Films with (110) faces that contain mercury: surface energy and mean nearest-neighbour distance

For 7 films with (110) faces that contain mercury, surface energy and mean nearest-neighbour distance were calculated with PET-OMAD-S using UPET 0.3.1. The results are listed below.

| crystal | crystal structure | film | surface energy (J/m²) | mean nearest-neighbour distance (Å) |
|---|---|---|---|---|
| HgSe(110) | zinc blende | 13.0 Å | 0.173 | 2.592 |
| MgHgTe2(110) | I-42d | 9.1 Å | 0.236 | 2.754 |
| MgHgS2(110) | P4/mmm | 16.3 Å | 0.293 | 2.615 |
| KHg2(110) | Imma | 8.6 Å | 0.311 | 3.130 |
| Li3Hg(110) | Fm-3m | 9.2 Å | 0.550 | 2.767 |
| LaHg(110) | CsCl type | 11.1 Å | 0.640 | 3.267 |
| HgPd(110) | P4/mmm | 8.5 Å | 0.982 | 2.777 |

The table shows a tendency for surface energy to be higher where mean nearest-neighbour distance is larger. MgHgTe2(110) and MgHgS2(110) run against this tendency. MgHgTe2(110) has the larger mean nearest-neighbour distance, 2.754 Å against 2.615 Å, yet its surface energy is lower: 0.236 J/m² against 0.293 J/m². Of all entries, LaHg(110) shows the largest mean nearest-neighbour distance and HgSe(110) the smallest: 3.267 Å against 2.592 Å.